**Crystals of two elements: densities of states near the Fermi level**

What follows are the calculated densities of states near the Fermi level of 10 crystals of two elements. The method was PBEsol, and the program was SIESTA 5.4.2. The geometries used here were relaxed in advance with r2SCAN. The mean atomic mass comes from the formula alone, not from the calculations.

| crystal | structure | mean atomic mass (u) | DOS within 0.2 eV of the Fermi level (states/eV per atom) |
|---|---|---|---|
| CaAl6 | Pm-3m | 28.85 | 0.210 |
| Cu2Pt | P2_1/m | 107.39 | 0.439 |
| Zr3O | R-3c | 72.42 | 0.447 |
| Fe9Ni | P-6m2 | 56.13 | 1.191 |
| FeSb | P6/mmm | 88.80 | 0.849 |
| MoN | P6_3/mmc | 54.98 | 0.393 |
| Cu4Pd | I4/m | 72.12 | 0.313 |
| Pd2Si | P-62m | 80.31 | 0.211 |
| AlAg4 | R-3m | 91.69 | 0.285 |
| Pd4Se | P-42_1c | 100.93 | 0.489 |

For this set of crystals, the density of states near the Fermi level does not track the mean atomic mass. The density of states near the Fermi level is highest for Fe9Ni (1.191 states/eV per atom) and lowest for CaAl6 (0.210 states/eV per atom).